Aluminium-doped crystals and their change in volume per atom and substitution energy

The table below lists the change in volume per atom and substitution energy of 14 aluminium-doped crystals, calculated with SevenNet-l3i5 in SevenNet.

```
crystal    crystal structure                                                                defect  change in volume (%)  substitution energy (eV)
GeSn2C                    Cm                                            Al-doped, cell of 36 atoms                 -1.69                     -0.71
Si3Ge9N16                 P1                                            Al-doped, cell of 28 atoms                  0.54                     -1.29
HfGeO4                I4_1/a                                            Al-doped, cell of 24 atoms                 -0.11                     -1.66
SiC              zinc blende                                            Al-doped, cell of 32 atoms                  1.03                      0.64
MgB2                  P6/mmm                                            Al-doped, cell of 24 atoms                  5.26                      2.07
Ge3Sn                 Pmn2_1                                            Al-doped, cell of 32 atoms                 -1.32                     -0.04
CaZn2Sb2               P-3m1                                            Al-doped, cell of 30 atoms                  0.59                      0.02
MgZnSe2                 R-3m                                            Al-doped, cell of 28 atoms                 -0.26                     -0.86
MnPt3             Cu3Au type                                            Al-doped, cell of 32 atoms                  0.23                     -1.04
Y2C3N6                  C2/m                                            Al-doped, cell of 33 atoms                  0.92                      1.52
W3MoSi8                 Pmmm                                            Al-doped, cell of 24 atoms                  0.76                     -0.01
HfNi2Si2              I4/mmm                                            Al-doped, cell of 25 atoms                  1.36                      1.22
Cd2HgS3                 Imm2  Al-doped, −0.75% biaxial strain in the (001) plane, cell of 30 atoms                 -1.46                     -1.14
ZnHgSe2                  R3m    Al-doped, −1% biaxial strain in the (0001) plane, cell of 28 atoms                 -1.06                     -1.90
```

Compare the change in volume per atom and substitution energy columns: a larger change in volume per atom tends to go with a higher substitution energy. Al-doped Ge3Sn and Al-doped Si3Ge9N16 break the rule: Al-doped Si3Ge9N16 has a larger change in volume per atom (0.54 % against -1.32 %) and still a lower substitution energy (-1.29 eV against -0.04 eV). The substitution energy ranges from -1.90 eV for Al-doped ZnHgSe2 up to 2.07 eV for Al-doped MgB2.